The effective electron mass, band gap, formation energy and volume per atom of 10 crystals that contain strontium were obtained from MS2 calculations run in VASP 6.6.1, and the results are tabulated here.

| crystal | structure | electron mass (mₑ) | band gap (eV) | formation energy (eV/atom) | volume per atom (Å³) |
|---|---|---|---|---|---|
| SrMg2N2 | P-3m1 | 0.2 | 2.11 | −0.778 | 14.3 |
| Sr2HfPbO6 | C2/m | 0.4 | 2.48 | −2.732 | 14.2 |
| BaSrHf2O6 | P4/mmm | 0.5 | 3.90 | −3.558 | 14.1 |
| Sr2TiPbO6 | Amm2 | 0.4 | 1.06 | −2.541 | 13.9 |
| SrHf2PbO6 | P4/mmm | 0.8 | 3.39 | −3.095 | 13.8 |
| Sr2ZrHfO6 | C2/m | 0.6 | 4.04 | −3.527 | 13.7 |
| SrCaHf2O6 | P4/mmm | 0.5 | 3.99 | −3.475 | 13.6 |
| SrCaZr2O6 | I-42m | 0.9 | 4.11 | −3.458 | 13.5 |
| SrCaSn2O6 | P4/mmm | 0.2 | 1.97 | −2.382 | 13.2 |
| Sr2HfTiO6 | C2/m | 0.7 | 3.00 | −3.456 | 12.8 |

The largest band gap in the table, 4.11 eV, was found for SrCaZr2O6. The smallest, 1.06 eV, was found for Sr2TiPbO6. Where the formation energy was higher, the band gap was usually smaller. SrCaZr2O6 and BaSrHf2O6 went against this. With a formation energy of −3.458 eV/atom, SrCaZr2O6 exceeded BaSrHf2O6, at −3.558 eV/atom, yet the band gap of SrCaZr2O6 was 4.11 eV and thus larger than the 3.90 eV of BaSrHf2O6. Another exception concerned SrMg2N2 and Sr2TiPbO6. Although SrMg2N2 had the higher formation energy, at −0.778 eV/atom against −2.541 eV/atom, its band gap was larger, at 2.11 eV against 1.06 eV for Sr2TiPbO6. Splitting the table into the 6 crystals that contain hafnium and the rest gave mean band gaps of 3.47 eV and 2.31 eV.